We calculated the volume per atom and density of 15 crystals of space group I4_1/amd with PET-MAD-S 1.6, using UPET, and collected the results in the table.

```
crystal	volume per atom (Å³)	density (g/cm³)
V2N	10.529	6.1
HfSiO4	10.785	6.9
TiO2	11.337	3.9
TiSnO4	12.064	5.3
LuVO4	12.742	6.3
SnO2	13.671	6.1
HfO2	14.047	8.3
BiVO4	14.258	6.3
ZrO2	14.373	4.7
BaLi4N2	14.782	3.1
Cu2S	15.062	5.8
SiGe2	21.845	4.4
In	26.912	7.1
Sn	27.585	7.1
BaGe2	27.975	5.6
```

There is no clear tendency between density and volume per atom among these crystals. The density of a crystal equals its mean atomic mass over its volume per atom. If these are in u and Å³, a factor of 1.6605 converts the ratio to g/cm³.